### Table of bulk modulus and lattice parameter b for crystals of space group Pmma that contain nitrogen

For 6 crystals of space group Pmma that contain nitrogen, the bulk modulus and lattice parameter b were calculated with MACE-MPA-0, using MACE 0.3.16. The table collects the results.

```
crystal  bulk modulus (GPa)  b (Å)
LaGeNO2               164.6   3.87
Mn2Fe2N               155.4   3.74
AlHgNO                 86.4   3.21
NbVN2                 290.3   2.93
NbMoN2                377.2   2.90
AlMoN2                311.8   2.84
```

- As a rule, though not without exceptions, a higher bulk modulus goes with a smaller lattice parameter b in this table.
- LaGeNO2 and AlHgNO go against the tendency. With 164.6 GPa against 86.4 GPa, the bulk modulus of LaGeNO2 is higher, while its lattice parameter b, 3.87 Å, is larger than that of AlHgNO, 3.21 Å.
- The bulk modulus ranges from 86.4 GPa for AlHgNO to 377.2 GPa for NbMoN2.